### Calculated effective hole mass and Poisson's ratio of crystals that contain selenium

Calculated values of the effective hole mass and Poisson's ratio are reported here for 12 crystals that contain selenium. All calculations used PBEsol as implemented in GPAW 26.7.0.

```
crystal      structure  hole mass (mₑ)  Poisson's ratio
Cd4Te2SeS           Cm           0.173           0.3494
AlGaIn2SeS3         Pm           0.475           0.2268
RbInSe2           R-3m           0.524           0.2886
Na2CdSe2          Ibam           0.430           0.3292
MgAl2Se4        spinel           0.618           0.3212
Au2Se            Pn-3m           0.622           0.4876
CsKZnSe2         P-4m2           1.042           0.3959
Li2Ga2TeSe3         C2           0.403           0.3148
Cd4Se3S          P-43m           0.163           0.3603
SrLi4Se2I2      P4/mmm           0.668           0.3108
Li4SeS            R-3m           0.621           0.1996
MgZnSe2           P3m1           0.344           0.3448
```

Among the crystals listed, CsKZnSe2 has the largest effective hole mass (1.042 mₑ) and Cd4Se3S the smallest (0.163 mₑ). For these crystals, Poisson's ratio and effective hole mass vary largely independently of one another. Of the crystals listed, 3 contain cadmium. Their mean effective hole mass is 0.255 mₑ, while that of the others is 0.591 mₑ.